## Table of formation energy and volume per atom for crystals of two elements

Here are 10 crystals of two elements. For each I give the formation energy and volume per atom as I calculated them at the LDA level with VASP.

| crystal | structure | formation energy (eV/atom) | volume per atom (Å³) |
|---|---|---|---|
| GaIn3 | Fm-3m | 0.07 | 23.1 |
| GeSb | P4/mmm | 0.20 | 24.0 |
| Au3Pt4 | R3m | 0.02 | 15.6 |
| NbMo | CsCl type | -0.14 | 16.0 |
| TiIr3 | Cu3Au type | -0.74 | 13.9 |
| W2N | R-3m | -0.38 | 11.8 |
| Ge3Sn | P3m1 | 0.05 | 24.9 |
| NbSi2 | P6/mmm | -0.13 | 14.4 |
| BAs | wurtzite | -0.02 | 13.4 |
| GeO2 | P4_12_12 | -1.92 | 13.7 |

The volume per atom ranges from 11.8 Å³ for W2N up to 24.9 Å³ for Ge3Sn. There is a loose tendency for crystals with a larger volume per atom to have a higher formation energy too. NbMo and BAs don't fit the trend. Although NbMo has the larger volume per atom (16.0 Å³ versus 13.4 Å³), its formation energy is lower: -0.14 eV/atom against -0.02 eV/atom. With a volume per atom of 13.9 Å³, TiIr3 is close to GeO2 at 13.7 Å³. Their formation energies, though, are -0.74 eV/atom and -1.92 eV/atom.

With LDA, calculated volumes usually come out slightly too small, so the densities are slightly too high.